Below are 10 sheets that contain zirconium with their band gap and mean nearest-neighbour distance. We computed them with LDA, using SIESTA.

```
crystal             form  band gap (eV)  mean nearest-neighbour distance (Å)
ZrHfP2Cl2   single layer          1.917                                 2.53
ZrTiP2Cl2   single layer          1.402                                 2.45
Zr2BrN2Cl       2 layers          1.389                                 2.34
Zr2As2BrCl  single layer          1.057                                 2.64
ZrSn2S6         2 layers          0.647                                 2.56
Zr3Se5S     single layer          0.400                                 2.62
ZrTeSe      single layer          0.000                                 2.73
ZrNbSnSe6   single layer          0.000                                 2.62
ZrSnTe2Se2  single layer          0.000                                 2.77
ZrTiTe4         3 layers          0.000                                 2.78
```

Crystals with a larger mean nearest-neighbour distance mostly have a smaller band gap. Not all crystals follow this. ZrHfP2Cl2 has a larger mean nearest-neighbour distance than Zr2BrN2Cl, 2.53 Å against 2.34 Å. Its band gap, 1.917 eV, is still larger than the 1.389 eV of Zr2BrN2Cl. The 4 crystals that contain chlorine have a mean band gap of 1.441 eV. For the others, the mean is 0.175 eV.